### Crystals of space group P3m1, minimum direct gaps

Calculated values, optB88-vdW in SIESTA: minimum direct gaps for 7 crystals of space group P3m1, one row per crystal. The structures are not relaxed at this level. I took them from an r2SCAN relaxation done beforehand. Mean atomic masses follow from the formulas alone.

| crystal | mean atomic mass (u) | minimum direct gap (eV) |
|---|---|---|
| Si5SnC6 | 27.6 | 2.697 |
| GaAlP2 | 39.7 | 1.659 |
| Mg2Zn2SeS3 | 44.3 | 2.054 |
| Ga3In3AsP5 | 65.3 | 0.542 |
| ZnCd5S6 | 68.3 | 1.208 |
| ZnCd5Se6 | 91.8 | 0.614 |
| ZnCd5Te6 | 116.1 | 0.614 |

On the whole the minimum direct gap falls as the mean atomic mass rises, with some exceptions. Compare ZnCd5Se6 and Ga3In3AsP5. The mean atomic mass of ZnCd5Se6 is higher (91.8 u against 65.3 u), and still its minimum direct gap is larger (0.614 eV against 0.542 eV). I split the table: the 3 crystals that contain cadmium average 0.812 eV in minimum direct gap, the remaining ones 1.738 eV. I get the smallest minimum direct gap for Ga3In3AsP5 (0.542 eV) and the largest minimum direct gap for Si5SnC6 (2.697 eV).